For 10 point defects in crystals that contain carbon, the table gives the change in volume per atom and distance to the site's neighbours as calculated with MACE-MPA-0 in MACE 0.3.16.

```
crystal     crystal structure                                                              defect  change in volume (%)  mean distance to neighbours (Å)
Sc3V3Tl2C2              P-4m2                                                            12.5% Au                 −0.74                             3.07
Hf2CO                    R-3m                                          Nb-doped, cell of 28 atoms                 −0.36                             2.33
Zr4Hf3C2N5               I4mm                                                               10% O                 −0.03                             2.33
Nb2AlC               P6_3/mmc                                                             12.5% B                  0.59                             2.23
Ti7CN6                   R-3m                                                             16.7% O                  0.63                             2.21
TaNbCN                   P3m1                                                               25% O                  0.76                             2.30
ZrSiC2                 P6_3mc  Lu-doped, +1% biaxial strain in the (0001) plane, cell of 32 atoms                  0.82                             2.30
Nb2CN                    R-3m                                          Zr-doped, cell of 28 atoms                  0.87                             2.28
SiC2N4                  Pn-3m                                           B-doped, cell of 28 atoms                  1.04                             1.30
SrHfB2C2                P-3m1                                           O-doped, cell of 24 atoms                  7.55                             1.93
```

The table places O-doped SrHfB2C2 at one end of the change in volume per atom range, with 7.55 %, and Sc3V3Tl2C2 with 12.5% Au at the other, with −0.74 %. Crystals with a larger distance to the site's neighbours mostly have a smaller change in volume per atom.

Compare Lu-doped ZrSiC2 with Nb2AlC with 12.5% B: Lu-doped ZrSiC2 has the larger distance to the site's neighbours, 2.30 Å against 2.23 Å, while its change in volume per atom of 0.82 % is larger than the 0.59 % of Nb2AlC with 12.5% B. Zr-doped Nb2CN and Ti7CN6 with 16.7% O likewise go against it. With 2.28 Å, Zr-doped Nb2CN has a larger distance to the site's neighbours than Ti7CN6 with 16.7% O with 2.21 Å, yet the change in volume per atom of Zr-doped Nb2CN (0.87 %) is larger than that of Ti7CN6 with 16.7% O (0.63 %).